Here you will find 6 crystals of space group Pmma with their volume per atom, density and formation energy, each value calculated using AM05 as implemented in VASP 6.6.1.

```
crystal,volume per atom (Å³),density (g/cm³),formation energy (eV/atom)
IrW,14.549,21.5,-0.3140
RhIrW2,14.404,19.1,-0.2477
RhW,14.242,16.7,-0.1786
TiPd,15.053,8.5,-0.5538
AgHgSI,28.875,6.7,-0.2183
AgHgSCl,25.617,6.1,-0.3044
```

Of all entries, AgHgSI has the largest volume per atom (28.875 Å³) and RhW has the smallest volume per atom (14.242 Å³). Looking down the table, you will see that a lower density mostly comes with a larger volume per atom, although not in every case.

Compare IrW with RhW. The volume per atom is 14.549 Å³ for IrW and 14.242 Å³ for RhW, so IrW has the larger volume per atom. Even so, its density is higher: 21.5 g/cm³ against 16.7 g/cm³. Why is IrW denser than RhW despite its larger volume per atom? Its atoms weigh more on average, 188.03 u compared with 143.38 u, and density is just mean atomic mass over volume per atom. Averaged over the 3 crystals that contain tungsten, the volume per atom is 14.398 Å³, compared with 23.182 Å³ for the rest.